The table below lists the maximum gap near the Fermi level and maximum atomic spin moment of 6 point defects in crystals that contain oxygen, all calculated with r2SCAN in the unnamed code. The crystal structures were not relaxed with the method used for the properties but, in a preceding step, with r2SCAN+rVV10.

| crystal | crystal structure | defect | max. gap near the Fermi level (eV) | max. spin moment of an atom (μB) |
|---|---|---|---|---|
| CuSiO3 | Pmma | Fe-doped, cell of 30 atoms | 0.73 | 3.80 |
| HgO | P3_221 | Ni-doped, cell of 24 atoms | 0.74 | 1.61 |
| MoO3 | P2_1/m | Cd-doped, cell of 32 atoms | 0.95 | 1.59 |
| CrO3 | Ama2 | O vacancy (site 1 of 3), cell of 31 atoms | 1.10 | 0.86 |
| NiIClO8 | R3 | N-doped, cell of 33 atoms | 1.21 | 1.66 |
| MgO | rock salt | Mg vacancy, cell of 53 atoms | 5.67 | 0.20 |

On the whole, the maximum atomic spin moment runs against the maximum gap near the Fermi level, with crystals of larger maximum gap near the Fermi level mostly showing a smaller maximum atomic spin moment. The trend does not hold for every pair. For N-doped NiIClO8 the maximum gap near the Fermi level is 1.21 eV, larger than the 0.95 eV of Cd-doped MoO3, but the maximum atomic spin moment of N-doped NiIClO8 is 1.66 μB, which is larger than the 1.59 μB found for Cd-doped MoO3.